# Crystals of space group I4_1/a that contain oxygen: effective electron mass, refractive index and lattice parameter c

Each row is one of 18 crystals of space group I4_1/a that contain oxygen, and the columns give its effective electron mass, refractive index and lattice parameter c as calculated with PBEsol using VASP 6.6.1.

| crystal | electron mass (mₑ) | long-wavelength refractive index | c (Å) |
|---|---|---|---|
| KTcO4 | 2.6 | 1.679 | 12.5935 |
| BaTeO4 | 0.5 | 1.907 | 12.4197 |
| LiIO4 | 0.4 | 2.033 | 11.9296 |
| CaSeO4 | 0.5 | 1.848 | 11.5888 |
| CaSO4 | 1.1 | 1.734 | 11.5513 |
| NaReO4 | 3.3 | 1.934 | 11.5477 |
| ThGeO4 | 0.6 | 2.113 | 11.4537 |
| SbAsO4 | 0.6 | 2.535 | 11.4074 |
| AgReO4 | 0.9 | 2.309 | 11.3211 |
| CaTeO4 | 0.4 | 2.023 | 11.2945 |
| InAsO4 | 0.2 | 2.198 | 11.1289 |
| LuVO4 | 2.1 | 2.315 | 10.9534 |
| VInO4 | 1.1 | 2.441 | 10.8969 |
| YTaO4 | 1.8 | 2.165 | 10.8486 |
| SnSiO4 | 0.3 | 2.115 | 10.6960 |
| HfSnO4 | 0.4 | 2.253 | 10.4853 |
| HfGeO4 | 0.7 | 2.168 | 10.4353 |
| ZrTiO4 | 1.9 | 2.468 | 10.4138 |

Compare the refractive index and lattice parameter c columns: a higher refractive index tends to go with a smaller lattice parameter c. SnSiO4 and SbAsO4 break the rule: SbAsO4 has a higher refractive index (2.535 against 2.115) and still a larger lattice parameter c (11.4074 Å against 10.6960 Å).

Mean refractive index: 1.868 for the 3 crystals that contain calcium, 2.176 for all others. Start with the extremes: the refractive index is highest for SbAsO4, at 2.535, and lowest for KTcO4, at 1.679. A series in which one element moves down its group shows the refractive index increasing at every step: CaSO4 1.734, CaSeO4 1.848, CaTeO4 2.023.